### Calculated minimum direct gaps for crystals that contain titanium

The minimum direct gaps of 8 crystals that contain titanium were computed in VASP 6.6.1 at the PBE0 level and are listed here. All calculations use structures previously relaxed with PBE. Of the quantities shown, the mean atomic mass is the one set by the formula alone.

```
crystal,minimum direct gap (eV),mean atomic mass (u)
CaTiO3 (P4mm),5.3,27.2
ZrTiO4 (P2_1/m),5.2,33.8
TiGa2O5 (C2/c),4.9,33.4
BaSrTi2O6 (Pm),4.9,41.7
Sr2ZrTiO6 (I4/m),4.8,41.0
Ba3HfTi2O9 (Pmm2),4.7,55.3
BaSrTi2O6 (P4mm),4.6,41.7
Sr3HfTi2O9 (P4/mmm),4.3,45.4
```

As the mean atomic mass increases, the minimum direct gap mostly decreases. BaSrTi2O6 (Pm) and Sr2ZrTiO6 run against this tendency: BaSrTi2O6 (Pm) has the higher mean atomic mass (41.7 u against 41.0 u), yet its minimum direct gap is larger, 4.9 eV against 4.8 eV. At 5.3 eV, the minimum direct gap of CaTiO3 is the largest in the set, and at 4.3 eV, that of Sr3HfTi2O9 is the smallest. For the rest of the table the mean minimum direct gap is 5.0 eV, compared with 4.7 eV for the 4 crystals that contain strontium.